### Crystals that contain vanadium: electron mean free path at 300 K, c-axis product of resistivity and mean free path, phonon-limited resistivity at 300 K and mean nearest-neighbour distance

Below are 9 crystals that contain vanadium with their electron mean free path at 300 K, c-axis product of resistivity and mean free path, phonon-limited resistivity at 300 K and mean nearest-neighbour distance. The values come from r2SCAN calculations in the unnamed plane-wave code.

```
crystal	structure	electron mean free path at 300 K (nm)	c-axis product of resistivity and mean free path (×10⁻¹⁶ Ω m²)	resistivity from phonons at 300 K (μΩ cm)	mean nearest-neighbour distance (Å)
NbVMo2	P4/mmm	13	6.3	5.4	2.722
VWN	R3m	3	10.1	43.5	2.067
Ta3VN2	P3m1	4	9.4	25.1	2.123
NbVCO	P3m1	7	32.3	27.2	2.120
V2AlC	R-3m	3	10.4	45.8	2.198
V3W	P4/mmm	3	4.2	17.3	2.624
HfTaV2Ge2	P4mm	8	37.9	25.3	2.606
TaV	P4/mmm	2	9.4	31.9	2.703
NbVBC	P3m1	6	7.7	13.6	1.973
```

The largest c-axis product of resistivity and mean free path belongs to HfTaV2Ge2 (37.9 ×10⁻¹⁶ Ω m²) and the smallest to V3W (4.2 ×10⁻¹⁶ Ω m²). Crystals with a larger c-axis product of resistivity and mean free path mostly have a higher phonon-limited resistivity at 300 K as well. Compare HfTaV2Ge2 with VWN: the c-axis product of resistivity and mean free path is 37.9 ×10⁻¹⁶ Ω m² and 10.1 ×10⁻¹⁶ Ω m² respectively, so HfTaV2Ge2 has the larger c-axis product of resistivity and mean free path, yet its phonon-limited resistivity at 300 K is lower (25.3 μΩ cm against 43.5 μΩ cm).

Bear in mind that some of these crystals exist only on paper, and calculations like these cannot tell whether all of them can be made.